**Computed values for crystals of space group Cm: density and mean nearest-neighbour distance**

The table lists the density and mean nearest-neighbour distance of 13 crystals of space group Cm, as calculated with PET-OMAD-S in UPET. Do not count the mean atomic mass among the results. You can work it out from the formula.

\begin{tabular}{lrrr}
\hline
crystal & mean atomic mass (u) & density (g/cm³) & mean nearest-neighbour distance (Å) \\
\hline
In2Ag2Si & 94.7 & 8.0 & 2.77 \\
AlB5As3N3 & 29.0 & 4.6 & 1.72 \\
Ca2Si2As3Br3 & 60.1 & 3.7 & 2.55 \\
Zn3Be3Se2S4 & 42.4 & 4.0 & 2.17 \\
SiSn6C5 & 66.7 & 6.1 & 2.00 \\
In6SbAs3P2 & 91.4 & 5.4 & 2.60 \\
AlGa2Sb3 & 88.6 & 5.1 & 2.65 \\
Ta5VN3 & 110.9 & 14.5 & 2.09 \\
AlInB2Sb4 & 81.3 & 5.6 & 2.40 \\
MgZn3Hg2S6 & 67.8 & 5.2 & 2.38 \\
AlGa2P3 & 43.2 & 3.5 & 2.36 \\
InB2PN2 & 32.6 & 3.6 & 1.57 \\
AlGa2As3 & 65.2 & 4.7 & 2.45 \\
\hline
\end{tabular}

For Ta5VN3 the density is 14.5 g/cm³. No crystal in the table goes above that. For AlGa2P3 it is 3.5 g/cm³, and none goes below. There is a trend here. As the mean atomic mass goes up, the density tends to go up too. Expect some exceptions. Not every pair follows the trend. For AlGa2Sb3 the mean atomic mass is 88.6 u and the density is 5.1 g/cm³. For SiSn6C5 they are 66.7 u and 6.1 g/cm³. So AlGa2Sb3 has the higher mean atomic mass, but its density is lower. The atoms of AlGa2Sb3 are heavier than those of SiSn6C5. Still, AlGa2Sb3 has the lower density. This is fully explained by volume. The volume per atom is 28.723 Å³ for AlGa2Sb3 and 18.148 Å³ for SiSn6C5. In the series AlGa2P3 3.5 g/cm³, AlGa2As3 4.7 g/cm³, AlGa2Sb3 5.1 g/cm³, one element moves down its group. With each step the density gets larger.